**Computed maximum atomic spin moments for a set of crystals that contain molybdenum**

The table below lists the maximum atomic spin moments of 9 crystals that contain molybdenum, as calculated with r2SCAN in Quantum ESPRESSO. Structural relaxation was carried out earlier with PBE, and the relaxed structures served as input for these calculations. The mean atomic mass is taken from the chemical formula and does not depend on the calculations.

| crystal | max. spin moment of an atom (μB) | mean atomic mass (u) |
|---|---|---|
| CoRu2Mo (P-6m2) | 0.000 | 89.26 |
| Co6WMo (P-6m2) | 0.929 | 79.17 |
| MoO2 (P4_2/mnm) | 1.196 | 42.65 |
| MoO2 (fluorite) | 1.308 | 42.65 |
| Ta2NbCo8Mo (P3m1) | 1.905 | 85.19 |
| Co2Ru4WMo (P-6m2) | 2.004 | 100.24 |
| FeMo (CsCl type) | 2.829 | 75.90 |
| FeNi2Mo (P4/mmm) | 3.207 | 67.30 |
| MnNi2Mo (P4/mmm) | 3.849 | 67.07 |

The mean atomic mass gives little indication of the maximum atomic spin moment here, since the two do not follow each other in any clear way. Of the crystals in the table, MnNi2Mo has the largest maximum atomic spin moment, at 3.849 μB, and CoRu2Mo the smallest maximum atomic spin moment, at 0.000 μB. A mean maximum atomic spin moment of 1.210 μB is found for the 4 crystals that contain cobalt, and one of 2.478 μB for the remaining crystals.